## Point defects in crystals that contain niobium: calculated distance to the site's neighbours and density of states near the Fermi level

Below are 16 point defects in crystals that contain niobium with their distance to the site's neighbours and density of states near the Fermi level, as calculated using CP2K with rev-vdW-DF2.

| crystal | crystal structure | defect | mean distance to neighbours (Å) | DOS within 0.4 eV of the Fermi level (states/eV per atom) |
|---|---|---|---|---|
| TiNbPb2O6 | Pmm2 | 8.33% N | 2.045 | 0.17 |
| NbGeC2 | P3m1 | 25% Ta | 2.064 | 0.32 |
| TaNb3N4 | P-6m2 | W-doped, cell of 32 atoms | 2.193 | 0.09 |
| TiNbAlC | P-3m1 | 25% Hf | 2.221 | 0.35 |
| NbWCN | P3m1 | 11.1% Ta | 2.229 | 0.25 |
| Hf2TaNbC4 | P2/m | 25% B | 2.300 | 0.26 |
| Ta2NbN3 | P-6 | 25% Bi | 2.428 | 0.25 |
| NbWTe2S2 | P-6m2 | 25% P | 2.455 | 0.69 |
| NbSnSeS3 | P3m1 | Ta-doped, cell of 24 atoms | 2.509 | 0.39 |
| ZrTi3NbN5 | I4mm | 20% S | 2.576 | 0.42 |
| NbWSe4 | P-6m2 | Ta-doped, cell of 24 atoms | 2.593 | 0.39 |
| NbS2 | R3m | 25% Sb | 2.704 | 0.45 |
| Hf3Nb2Al3 | P6_3/mcm | 12.5% Sc | 2.821 | 0.77 |
| NbMoS4 | P-6m2 | 6.25% Bi | 2.965 | 0.49 |
| Nb2Mo2Se3S5 | P3m1 | 11.1% Sb | 2.994 | 0.42 |
| HfNbS4 | P-3m1 | 6.25% Bi | 3.003 | 0.35 |

At the top of the density of states near the Fermi level range sits Hf3Nb2Al3 with 12.5% Sc with 0.77 states/eV per atom. At the bottom is W-doped TaNb3N4 with 0.09 states/eV per atom. Density of states near the Fermi level and distance to the site's neighbours tend to rise together here, with some exceptions. One exception: NbWTe2S2 with 25% P has the higher density of states near the Fermi level (0.69 states/eV per atom against 0.35 states/eV per atom for HfNbS4 with 6.25% Bi), yet its distance to the site's neighbours (2.455 Å) is smaller than that of HfNbS4 with 6.25% Bi (3.003 Å). Of the crystals in the table, 3 contain tantalum. Their mean density of states near the Fermi level is 0.20 states/eV per atom, compared with 0.42 states/eV per atom for the remainder.